Electron affinity and band gap of films with (11-20) faces: calculated values

This table gives calculated values of the electron affinity and band gap for 8 films with (11-20) faces. The calculations used LDA and were carried out in SIESTA. Prior to these calculations, the structures were relaxed with r2SCAN.

| crystal | crystal structure | film | electron affinity (eV) | band gap (eV) |
|---|---|---|---|---|
| AlGa2SbAs2(11-20) | P3m1 | 4.1 Å | 3.7 | 1.575 |
| Pb2TeS(11-20) | R-3m | 4.4 Å | 3.5 | 1.410 |
| MgZn2Cd2Te5(11-20) | R3m | 4.5 Å | 3.2 | 2.462 |
| Al3GaInP5(11-20) | R3m | 5.9 Å | 5.0 | 0.475 |
| YAlO3(11-20) | R-3c | 7.9 Å | 2.7 | 3.991 |
| Al2PN(11-20) | P3m1 | 3.5 Å | 3.1 | 2.680 |
| ZnCd4Te4Se(11-20) | R3m | 4.5 Å | 3.6 | 2.146 |
| MgS2(11-20) | R-3m | 21.9 Å | 4.3 | 0.889 |

In general, the electron affinity tends to be smaller where the band gap is larger. A counterexample is provided by AlGa2SbAs2(11-20) and Pb2TeS(11-20). With a band gap of 1.575 eV, AlGa2SbAs2(11-20) exceeds the 1.410 eV of Pb2TeS(11-20) in this respect, yet its electron affinity is larger: 3.7 eV, as opposed to 3.5 eV for Pb2TeS(11-20). Of all the entries, Al3GaInP5(11-20) shows the largest electron affinity (5.0 eV), while YAlO3(11-20) shows the smallest electron affinity (2.7 eV).